For 10 crystals of space group I4/mmm, the density and volume per atom were calculated with revPBE+D3(BJ), using VASP. The table collects the results. Unlike the other columns, the mean atomic mass comes from the chemical formula, not from the calculations.

\begin{tabular}{lrrr}
\hline
crystal & density (g/cm³) & mean atomic mass (u) & volume per atom (Å³) \\
\hline
TiAl3 & 3.58 & 32.2 & 14.9 \\
I & 5.85 & 126.9 & 36.0 \\
MoSi2 & 6.56 & 50.7 & 12.8 \\
Ga & 6.58 & 69.7 & 17.6 \\
SrCu2As2 & 6.69 & 72.9 & 18.1 \\
In & 7.42 & 114.8 & 25.7 \\
Sn & 7.57 & 118.7 & 26.0 \\
Sb & 7.93 & 121.8 & 25.5 \\
Cu & 9.52 & 63.5 & 11.1 \\
WSi2 & 10.23 & 80.0 & 13.0 \\
\hline
\end{tabular}

Of all entries, I shows the largest volume per atom and Cu the smallest volume per atom. In general, the mean atomic mass is higher where the volume per atom is larger, though not in every case. Compare TiAl3 with Cu: a larger volume per atom for TiAl3 (14.9 Å³ against 11.1 Å³) comes with a lower mean atomic mass (32.2 u against 63.5 u). Ga and WSi2 also break the trend. The volume per atom of Ga is larger (17.6 Å³ vs. 13.0 Å³), but its mean atomic mass is lower (69.7 u vs. 80.0 u).